Calculated density and volume per atom of crystals that contain tellurium

I calculated the density and volume per atom of 12 crystals that contain tellurium with PBE, running VASP 6.6.1, and set out the values in the table below. Note that only the mean atomic mass is not calculated here: it is determined by the formula.

| crystal | structure | density (g/cm³) | mean atomic mass (u) | volume per atom (Å³) |
|---|---|---|---|---|
| SnBi2Te4 | Fmmm | 6.932 | 149.58 | 35.83 |
| CdPbTe2 | I4/mcm | 7.735 | 143.70 | 30.85 |
| Zn2Hg2Te3Se | Pmm2 | 6.554 | 124.21 | 31.47 |
| BaTiTe3 | P6_3/mmc | 5.793 | 113.60 | 32.56 |
| Mg2Cd2HgTe5 | P3m1 | 5.171 | 111.20 | 35.71 |
| GaSbTe2Se | Imm2 | 6.227 | 105.13 | 28.03 |
| Zn4CdTe5 | I-4m2 | 5.455 | 101.19 | 30.81 |
| Ce2TeS2 | P-3m1 | 5.450 | 94.39 | 28.76 |
| FeTe | NiAs type | 8.148 | 91.72 | 18.69 |
| Y4P2Te3 | P-6m2 | 4.826 | 88.93 | 30.60 |
| MgZnTe2 | P4/mmm | 5.628 | 86.22 | 25.44 |
| Ge2SnTeS2 | P3m1 | 5.043 | 75.95 | 25.01 |

Of the crystals in the table, SnBi2Te4 has the largest volume per atom, 35.83 Å³, and FeTe the smallest, 18.69 Å³. Looking down the table, I see that the crystals with a higher mean atomic mass mostly show a larger volume per atom too. Consider CdPbTe2 and Mg2Cd2HgTe5. The mean atomic mass is 143.70 u for CdPbTe2 and 111.20 u for Mg2Cd2HgTe5, so CdPbTe2 has the higher mean atomic mass. Its volume per atom, however, is smaller: 30.85 Å³, as against 35.71 Å³. Some of these crystals exist only on paper, and calculations of this kind cannot settle whether all of them can be made.